Below are 11 films with (010) faces with their work function and density of states near the Fermi level. All values were calculated with r2SCAN in VASP. For the geometries, I used structures that had been relaxed with PBE beforehand.

```
crystal	crystal structure	film	work function (eV)	DOS within 0.2 eV of the Fermi level (states/eV per atom)
Ta2NbCN2(010)	Amm2	13.8 Å	4.53	0.350
WSiGe(010)	–	8 Å, Ge at the surface	4.40	0.516
TiTaAl4(010)	Amm2	5.9 Å	4.33	0.561
Al6Co(010)	Immm	3.8 Å	4.26	0.425
TiMoGe2(010)	P-6m2	7.6 Å	4.06	0.751
HfWO4(010)	Cmmm	7.0 Å	3.70	0.562
Hf5NbC6(010)	C2/m	14.7 Å	3.32	0.255
Zr2TiNbN4(010)	C2/m	4.7 Å	3.12	0.546
Ti6CN5(010)	C2/m	9.0 Å	3.00	0.401
LaSi(010)	Pnma	10.0 Å	2.91	0.765
ZrHfH4(010)	C2/m	5.3 Å	2.64	0.311
```

Comparing work function with density of states near the Fermi level across these crystals, I find no recognisable pattern. The 3 crystals that contain carbon have a mean density of states near the Fermi level of 0.335 states/eV per atom, compared with 0.555 states/eV per atom for the rest.